Table of crystals that contain manganese with their density and volume per atom

Here are 16 crystals that contain manganese with their density and volume per atom. The values come from PBE calculations run in VASP. The mean atomic mass column comes straight from the formula, not from the calculations.

| crystal | mean atomic mass (u) | density (g/cm³) | volume per atom (Å³) |
|---|---|---|---|
| MnH2 (cubic Laves) | 18.98 | 5.6 | 5.65 |
| CsMn (P2_13) | 93.92 | 3.4 | 46.48 |
| MnCrAs (P4/nmm) | 60.62 | 7.4 | 13.54 |
| TaMnN2 (P6mm) | 65.98 | 7.2 | 15.14 |
| MnSi (P4/mmm) | 41.51 | 6.0 | 11.40 |
| BaNa2MnP2O8 (P-3m1) | 30.58 | 3.9 | 13.17 |
| Mn2PdCl (P4/mmm) | 62.94 | 6.1 | 17.26 |
| MnSb2 (Pn-3m) | 99.49 | 5.9 | 27.94 |
| MnPt2 (P-6m2) | 148.37 | 9.4 | 26.27 |
| MnRh2 (cubic Laves) | 86.92 | 9.3 | 15.57 |
| Mn3Cu (P-6m2) | 57.09 | 8.5 | 11.19 |
| Zr3Mn (Cu3Au type) | 82.15 | 6.9 | 19.79 |
| MnSiO (P4/nmm) | 33.01 | 4.2 | 13.01 |
| Mn2Al2Cu (P4mm) | 45.48 | 4.9 | 15.55 |
| NaLaMnMoO6 (P2_1) | 40.88 | 5.9 | 11.56 |
| MnSnS4 (F-43m) | 50.31 | 4.3 | 19.26 |

At the top end for volume per atom is CsMn with 46.48 Å³. At the bottom is MnH2 with 5.65 Å³. Going up in volume per atom, the mean atomic mass mostly goes up as well: a larger volume per atom tends to come with a higher mean atomic mass. One exception is BaNa2MnP2O8 compared with Mn3Cu: the volume per atom of BaNa2MnP2O8 is larger (13.17 Å³ against 11.19 Å³), but its mean atomic mass is lower, at 30.58 u against 57.09 u.